Calculated surface energy and work function for films that contain palladium

For 10 films that contain palladium, we calculated the surface energy and work function with LDA, using VASP 6.6.1. The results are collected in the following table.

| crystal | crystal structure | film | surface energy (J/m²) | work function (eV) |
|---|---|---|---|---|
| SmGa2Pd2(100) | I4/mmm | 4.1 Å | 1.351 | 4.13 |
| NiPdGe2(010) | Pmc2_1 | 17.8 Å | 1.842 | 4.62 |
| Pd3Ir(10-10) | P-3m1 | 4.7 Å | 1.996 | 5.65 |
| HgPd(110) | P4/mmm | 8.5 Å | 1.191 | 4.83 |
| Pd2GeSn(100) | Pmn2_1 | 7.1 Å | 1.383 | 4.71 |
| PdSb(10-10) | NiAs type | 10.5 Å | 0.978 | 4.79 |
| CoPd(10-10) | P-3m1 | 4.5 Å | 2.121 | 5.36 |
| NiPdSi2(010) | P2_1/m | 5.1 Å | 1.866 | 4.81 |
| Li2AgPd(110) | Heusler | 8.4 Å | 1.019 | 3.88 |
| CoPdO2(11-20) | R-3m | 4.2 Å | 1.980 | 5.03 |

Looking at the surface energy column, the values range from 0.978 J/m² for PdSb(10-10) up to 2.121 J/m² for CoPd(10-10). In most cases, the crystal with the larger work function also has the higher surface energy. An exception: HgPd(110) has a work function of 4.83 eV and NiPdGe2(010) one of 4.62 eV, so the work function of HgPd(110) is larger. Even so, the surface energy of HgPd(110) (1.191 J/m²) is lower than that of NiPdGe2(010) (1.842 J/m²). The work function is almost equal for HgPd(110) (4.83 eV) and NiPdSi2(010) (4.81 eV). Their surface energy differs clearly, with 1.191 J/m² against 1.866 J/m².